**Table of surface energy, density of states near the Fermi level and work function for films with (10-10) faces**

This memo covers 14 films with (10-10) faces. For each one the table gives the surface energy, density of states near the Fermi level and work function, calculated with PBE in Quantum ESPRESSO 7.5.

```
crystal	crystal structure	film	surface energy (J/m²)	DOS within 0.2 eV of the Fermi level (states/eV per atom)	work function (eV)
NiPt(10-10)	R-3m	5.5 Å	1.910	1.67	5.1
TaW2(10-10)	P-3m1	7.9 Å	3.393	0.98	4.3
AlCo(10-10)	R-3m	6.3 Å	1.498	0.97	4.3
TiAl3Ni2(10-10)	P-3m1	7.2 Å	1.331	0.88	4.2
FeGe(10-10)	P6/mmm	15.7 Å	1.296	0.80	4.5
NiS(10-10)	NiAs type	9.0 Å	0.444	0.75	5.4
MoGe(10-10)	P6/mmm	10.9 Å	1.705	0.59	4.2
Nb2C(10-10)	CdI2 type	21.7 Å	3.042	0.59	3.3
Hf2CrN3(10-10)	P-3m1	11.0 Å	2.465	0.42	3.6
PdTe2(10-10)	CdI2 type	14.2 Å	0.363	0.39	4.8
YAuSn(10-10)	P6_3mc	16.3 Å	1.219	0.38	4.5
TaN(10-10)	P-62m	15.1 Å	3.286	0.37	3.9
Al5Mo(10-10)	P6_322	12.8 Å	1.893	0.35	4.1
Hf3CN2(10-10)	P-3m1	11.2 Å	2.635	0.26	3.8
```

Sorting the table by work function puts most crystals in roughly the reverse order by surface energy, so a larger work function usually means a lower surface energy. Not every crystal fits. Compared with TiAl3Ni2(10-10), NiPt(10-10) has a larger work function (5.1 eV versus 4.2 eV) but a higher surface energy (1.910 J/m² versus 1.331 J/m²).

Of all entries, TaW2(10-10) shows the highest surface energy (3.393 J/m²), while PdTe2(10-10) shows the lowest surface energy (0.363 J/m²). Crystals that contain nitrogen (3 of them) average 2.795 J/m² in surface energy, while the remaining ones average 1.645 J/m².